Tblite 0.8.0 was used with GFN1-xTB to calculate the minimum optical phonon frequency and maximum zone-centre phonon frequency without LO shift of the 7 crystals of space group P6/mmm tabulated below. The column giving mean atomic mass is obtained from each formula and is not an outcome of the calculations.

| crystal | min. optical phonon at Γ (cm⁻¹) | mean atomic mass (u) | max. phonon at Γ, no LO shift (cm⁻¹) |
|---|---|---|---|
| LiC6 | 192 | 11.29 | 1396 |
| LiZnC12 | 26 | 15.46 | 1431 |
| NiC6 | −93 | 18.68 | 1434 |
| LiCdC12 | 18 | 18.82 | 1426 |
| NaCdC12 | 18 | 19.97 | 1427 |
| LiHgC12 | 12 | 25.12 | 1427 |
| LiHgSi12 | −162 | 38.90 | 542 |

Sorting the table by minimum optical phonon frequency shows that the mean atomic mass is mostly lower where the minimum optical phonon frequency is higher, though not in every case. NaCdC12 and NiC6 go against this tendency. The minimum optical phonon frequency of NaCdC12 is higher (18 cm⁻¹ compared with −93 cm⁻¹), but its mean atomic mass, at 19.97 u, is higher than the 18.68 u of NiC6. Across the set, minimum optical phonon frequency ranges from −162 cm⁻¹ for LiHgSi12 to 192 cm⁻¹ for LiC6. Where a phonon frequency in the table is negative, it should be read as an imaginary frequency, and the structure is then not stable as it stands.